Listed below are 16 crystals of space group P3m1 that contain carbon with their formation energy and mean nearest-neighbour distance, calculated in CP2K at the rev-vdW-DF2 level.

| crystal | formation energy (eV/atom) | mean nearest-neighbour distance (Å) |
|---|---|---|
| Ge2Pb5C5 | 1.43 | 2.4051 |
| GePb6C5 | 1.32 | 2.3827 |
| GeSn6C5 | 0.87 | 2.2629 |
| Si5Ge2C5 | 0.83 | 2.0504 |
| Nb4Ge3Pb4C5 | 0.79 | 2.3494 |
| ZrSi2Te8C | 0.69 | 2.4365 |
| Si3Ge2Sn3C4 | 0.50 | 2.1253 |
| Si3Ge4C | 0.37 | 2.2739 |
| Ta2Si4Ge3C3 | 0.32 | 2.1082 |
| HfSi3SnC3 | 0.21 | 2.0536 |
| Si5Ge3PbC3 | 0.19 | 2.2183 |
| TaSi5Ge3C3 | 0.18 | 2.1671 |
| NbSi3SnC3 | 0.11 | 2.0349 |
| Ta2Si4GeC5 | 0.00 | 1.9736 |
| Zr2Si4GeC5 | -0.06 | 1.9966 |
| HfSiC2 | -0.17 | 1.9870 |

The mean nearest-neighbour distance and the formation energy tend to rise together: where the mean nearest-neighbour distance is larger, the formation energy is mostly higher as well. The tendency does not hold for Si5Ge3PbC3 compared with Si5Ge2C5. Although the mean nearest-neighbour distance of Si5Ge3PbC3 is larger, at 2.2183 Å against 2.0504 Å, its formation energy of 0.19 eV/atom is lower than the 0.83 eV/atom of Si5Ge2C5. Likewise, ZrSi2Te8C has a larger mean nearest-neighbour distance than GeSn6C5 (2.4365 Å against 2.2629 Å) and still shows a lower formation energy (0.69 eV/atom against 0.87 eV/atom). The 12 crystals that contain silicon have a mean formation energy of 0.26 eV/atom, the others a mean of 1.10 eV/atom.